Debye temperature and elastic constant C12 of elemental crystals

The table below lists the Debye temperature and elastic constant C12 of 10 elemental crystals, all calculated with r2SCAN in GPAW.

| crystal | structure | elastic Debye temperature (K) | C12 (GPa) |
|---|---|---|---|
| Tl | hcp | 70.92 | 30.4 |
| Tl | bcc | 75.13 | 31.0 |
| Te | P3_221 | 140.01 | 4.8 |
| Sn | diamond | 215.58 | 31.5 |
| Hf | fcc | 225.89 | 85.8 |
| Fe | bcc | 434.64 | 152.2 |
| Ti | P6/mmm | 502.26 | 85.3 |
| Mn | fcc | 606.62 | 234.6 |
| C | I4/mmm | 2070.41 | 179.3 |
| C | diamond | 2276.24 | 122.4 |

There is a general tendency for the Debye temperature to be higher where the elastic constant C12 is higher. Mn and C (diamond) go against this tendency: with an elastic constant C12 of 234.6 GPa, Mn exceeds C (diamond) (122.4 GPa) in this respect, yet its Debye temperature, 606.62 K, is lower than that of C (diamond), 2276.24 K.